This table holds calculated mean nearest-neighbour distance, maximum zone-centre phonon frequency without LO shift and elastic constant C33 for 11 crystals that contain strontium. The method is SevenNet-l3i5, the program SevenNet 0.13.0.

```
crystal	structure	mean nearest-neighbour distance (Å)	max. phonon at Γ, no LO shift (cm⁻¹)	C33 (GPa)
SrPbSb4O12	P-31m	2.086	645	98.67
Sr2Ti2P2OF2	I4/mmm	2.378	432	91.55
Sr2NbPbO6	P4/mmm	2.240	610	203.02
SrCa2N2	P-3m1	2.491	382	71.03
Sr3Hf2NbO9	P4/mmm	2.225	701	314.34
SrCaCu2O4	P4/mmm	2.110	527	169.68
Sr2Fe2O5	P4/mmm	2.088	638	199.41
Sr2NbRuO6	P4/mmm	2.149	719	272.57
Sr2NbPO6	P4/mmm	2.085	607	282.18
Sr3MgNb2O9	P-3m1	2.161	811	233.30
SrZn2CO	P3m1	2.198	574	153.92
```

Elastic constant C33 and maximum zone-centre phonon frequency without LO shift tend to rise together, with a higher elastic constant C33 mostly paired with a higher maximum zone-centre phonon frequency without LO shift. Against this tendency, Sr2NbPO6 has a higher elastic constant C33 than SrPbSb4O12 (282.18 GPa against 98.67 GPa) and yet a lower maximum zone-centre phonon frequency without LO shift (607 cm⁻¹ against 645 cm⁻¹). Averaged over the 5 crystals that contain niobium, the maximum zone-centre phonon frequency without LO shift is 690 cm⁻¹, against 533 cm⁻¹ for the others. At 811 cm⁻¹, the maximum zone-centre phonon frequency without LO shift of Sr3MgNb2O9 is the highest in the table. At 382 cm⁻¹, that of SrCa2N2 is the lowest.